For 11 crystals of space group R3m that contain oxygen, the maximum zone-centre phonon frequency without LO shift and elastic constant C33 were calculated with SevenNet-0 in SevenNet. The results are listed in the table below.

```
crystal    max. phonon at Γ, no LO shift (cm⁻¹)  C33 (GPa)
ScAlO3                                    671.3        297
CaZnFe4O8                                 634.1        219
MgZn4O5                                   585.7        210
ScInCdO4                                  533.3        203
HfTiPb2O6                                 773.1        196
Sc2Cd3O6                                  527.5        183
Mg2Cu3O5                                  504.8        147
GaCuO2                                    556.4        134
YAgSeO                                    289.6         75
YAgSO                                     322.9         71
YAgTeO                                    217.2         60
```

Sorted by maximum zone-centre phonon frequency without LO shift, the crystals fall roughly into the same order by elastic constant C33. A higher maximum zone-centre phonon frequency without LO shift usually comes with a higher elastic constant C33. HfTiPb2O6 and CaZnFe4O8 run against this tendency. Although the maximum zone-centre phonon frequency without LO shift of HfTiPb2O6 is higher, 773.1 cm⁻¹ as against 634.1 cm⁻¹, its elastic constant C33 (196 GPa) is lower than that of CaZnFe4O8 (219 GPa). Of the crystals listed, ScAlO3 has the highest elastic constant C33, 297 GPa, and YAgTeO has the lowest, 60 GPa. Replacing one element by the element below it in the same group does not shift the elastic constant C33 in a fixed direction: YAgSO 71 GPa, YAgSeO 75 GPa, YAgTeO 60 GPa.